A table of crystals that contain zinc with their effective electron mass and minimum direct gap

Below are the effective electron mass and minimum direct gap of 7 crystals that contain zinc. We calculated them with TASK, using VASP 6.6.1. The geometries come from an earlier relaxation with r2SCAN. Mean atomic mass comes from the chemical formula alone. No calculation was needed for it.

```
crystal           structure  mean atomic mass (u)  electron mass (mₑ)  minimum direct gap (eV)
ZnInCuSe3                Cm                    80                0.12                     0.69
Zn2TeSe               I-42d                    84                0.15                     2.62
HfZnGa2N4             I-42m                    55                0.37                     3.74
ZnWN2              P6_3/mmc                    69                0.47                     2.02
ZnTlF3     cubic perovskite                    65                0.56                     6.07
ZrZnO3                  R-3                    41                2.21                     5.23
HfZnF6                  R-3                    45                2.68                     8.48
```

HfZnF6 has the largest effective electron mass in the table, at 2.68 mₑ. ZnInCuSe3 has the smallest effective electron mass, at 0.12 mₑ. Here effective electron mass and minimum direct gap mostly rise together. A larger effective electron mass usually comes with a larger minimum direct gap. ZnWN2 and Zn2TeSe break the pattern. With 0.47 mₑ against 0.15 mₑ, ZnWN2 has the larger effective electron mass. Its minimum direct gap of 2.02 eV is smaller than the 2.62 eV of Zn2TeSe.